Take 13 nitrogen-doped crystals. Their distance to the site's neighbours and change in volume per atom were worked out with SevenNet-l3i5 in SevenNet 0.13.0, and that is what the table shows.

| crystal | crystal structure | defect | mean distance to neighbours (Å) | change in volume (%) |
|---|---|---|---|---|
| SiC | R3m | N-doped, cell of 40 atoms | 1.913 | -0.3 |
| HfO2 | Pbca | N-doped, cell of 48 atoms | 2.164 | 0.3 |
| La3AlO | Pm-3m | N-doped, cell of 40 atoms | 2.514 | 0.7 |
| YScO3 | R32 | N-doped, cell of 30 atoms | 2.250 | 0.4 |
| Ti3NbAl2C2 | P3m1 | N-doped, cell of 32 atoms | 2.138 | -0.3 |
| Ba2Nb5O9 | P4/mmm | N-doped, cell of 32 atoms | 2.055 | 0.0 |
| TiSiC2 | P3m1 | N-doped, cell of 48 atoms | 1.981 | -0.7 |
| ZnCdO2 | P3m1 | N-doped, cell of 36 atoms | 2.065 | 0.0 |
| Cs2Al2As2O7 | Imm2 | N-doped, cell of 26 atoms | 1.790 | 0.3 |
| W3MoO12 | Amm2 | N-doped, cell of 32 atoms | 1.726 | 0.7 |
| Mg3Zn2O5 | R-3m | N-doped, cell of 40 atoms | 2.103 | -0.2 |
| GeO2 | Pnnm | N-doped, −1% biaxial strain in the (100) plane, cell of 24 atoms | 1.881 | 0.6 |
| Ba2SrSn3O9 | P-3m1 | N-doped, cell of 30 atoms | 2.119 | 0.9 |

Knowing the distance to the site's neighbours of a crystal here doesn't tell you much about its change in volume per atom, since the two aren't related in any obvious way.